Table of density of states near the Fermi level, mean nearest-neighbour distance and formation energy for crystals of space group R3m

The table below gives the density of states near the Fermi level, mean nearest-neighbour distance and formation energy of 10 crystals of space group R3m, calculated with PBE in VASP.

\begin{tabular}{lrrr}
\hline
crystal & DOS within 0.2 eV of the Fermi level (states/eV per atom) & mean nearest-neighbour distance (Å) & formation energy (eV/atom) \\
\hline
K5AuCO & 0.8 & 2.68 & 0.05 \\
Ga3CoN & 0.7 & 1.95 & 0.21 \\
TaNb2WGe4 & 0.6 & 2.59 & 0.19 \\
TiMo2Si2C5 & 0.4 & 1.95 & 0.07 \\
Nb2Si3C5 & 0.4 & 1.96 & -0.02 \\
Zn2CuGeO4 & 0.4 & 1.98 & -1.03 \\
ZrRuPb2O6 & 0.3 & 2.13 & -1.74 \\
CdSnP2 & 0.1 & 2.53 & -0.04 \\
Al3Ga2BiAs4 & 0.0 & 2.51 & -0.30 \\
LuAuSeS & 0.0 & 2.60 & -1.00 \\
\hline
\end{tabular}

If we sort the table by formation energy, Ga3CoN comes out on top with 0.21 eV/atom and ZrRuPb2O6 at the bottom with -1.74 eV/atom. You will see that density of states near the Fermi level and formation energy tend to rise together: where the density of states near the Fermi level is higher, the formation energy is mostly higher as well. The tendency does not hold everywhere. Take Zn2CuGeO4 and CdSnP2: Zn2CuGeO4 has the higher density of states near the Fermi level, 0.4 states/eV per atom against 0.1 states/eV per atom, but its formation energy of -1.03 eV/atom is lower than the -0.04 eV/atom of CdSnP2. It helps to group the crystals. Those that contain oxygen, 3 in all, have a mean formation energy of -0.91 eV/atom, while the others come to -0.13 eV/atom.